### Crystals of three elements: Young's modulus, minimum direct gap and elastic constant C11

All values below are calculated results, not measurements: Young's modulus, minimum direct gap and elastic constant C11 of 16 crystals of three elements, obtained with WC using GPAW 26.7.0.

```
crystal         structure  Young's modulus (GPa)  minimum direct gap (eV)  C11 (GPa)
Al3As2P              P3m1                 105.46                    2.081     140.63
Cu2CN2             I4/mmm                  68.88                    1.266     141.48
Al3AsP2              P3m1                 111.01                    2.340     148.81
ScPdP        half-Heusler                 114.54                    1.118     162.05
TiInAu       half-Heusler                 121.59                    0.759     164.95
ScNiBi       half-Heusler                 150.78                    1.068     189.42
ScNiSb       half-Heusler                 180.23                    1.302     217.22
GaBP2               P-4m2                 196.17                    0.620     229.75
ScNiP        half-Heusler                 194.81                    1.371     239.90
GaB3P4              P-43m                 257.60                    0.235     256.89
ZrNiSn       half-Heusler                 199.16                    0.885     257.41
HfNiSn       half-Heusler                 209.56                    1.102     263.08
Mg3ZnO4             Pm-3m                 270.90                    3.349     284.24
ZrCoAs       half-Heusler                 225.62                    1.965     296.79
ZrCoP        half-Heusler                 230.82                    2.027     317.05
KTaO3    cubic perovskite                 317.76                    2.725     454.34
```

Elastic constant C11 tends to follow Young's modulus: the entries with a higher Young's modulus mostly show a higher elastic constant C11. GaB3P4 goes against this: its Young's modulus is higher than that of HfNiSn (257.60 GPa against 209.56 GPa), yet its elastic constant C11 is lower (256.89 GPa against 263.08 GPa). The highest Young's modulus in the table belongs to KTaO3 (317.76 GPa), the lowest to Cu2CN2 (68.88 GPa).